## Calculated maximum zone-centre phonon frequency without LO shift, density and entropy at 298 K of crystals of space group Pnma

The table below lists the maximum zone-centre phonon frequency without LO shift, density and entropy at 298 K of 9 crystals of space group Pnma, calculated with PBEsol in VASP 6.6.1.

```
crystal  max. phonon at Γ, no LO shift (cm⁻¹)  density (g/cm³)  entropy at 298 K (J/(K·mol of atoms))
Sr2Sn                                   139.5              4.4                                  47.59
Sr2Si                                   230.6              3.5                                  40.66
AlPt                                    329.6             12.2                                  32.01
PdSi                                    387.2              7.7                                  28.71
HfPtSi                                  395.7             14.1                                  31.40
TaPdSi                                  403.3             11.8                                  30.20
TiPdSi                                  411.0              7.0                                  25.08
TiNiSi                                  436.1              5.8                                  22.30
TiPtSi                                  451.7             10.3                                  26.69
```

The entropy at 298 K is highest for Sr2Sn and lowest for TiNiSi, with values of 47.59 J/(K·mol of atoms) and 22.30 J/(K·mol of atoms). Taken as a whole, the table shows a tendency for the entropy at 298 K to be lower in crystals whose maximum zone-centre phonon frequency without LO shift is higher. For HfPtSi (maximum zone-centre phonon frequency without LO shift 395.7 cm⁻¹, entropy at 298 K 31.40 J/(K·mol of atoms)) and PdSi (maximum zone-centre phonon frequency without LO shift 387.2 cm⁻¹, entropy at 298 K 28.71 J/(K·mol of atoms)), the tendency fails: the higher maximum zone-centre phonon frequency without LO shift belongs to HfPtSi, yet its entropy at 298 K is higher. For the 3 crystals in the table that contain titanium, the mean entropy at 298 K comes to 24.69 J/(K·mol of atoms). The remaining crystals have a mean of 35.09 J/(K·mol of atoms). Moving one element down its group gives the series TiNiSi 22.30 J/(K·mol of atoms), TiPdSi 25.08 J/(K·mol of atoms), TiPtSi 26.69 J/(K·mol of atoms), and along it the entropy at 298 K grows with each step.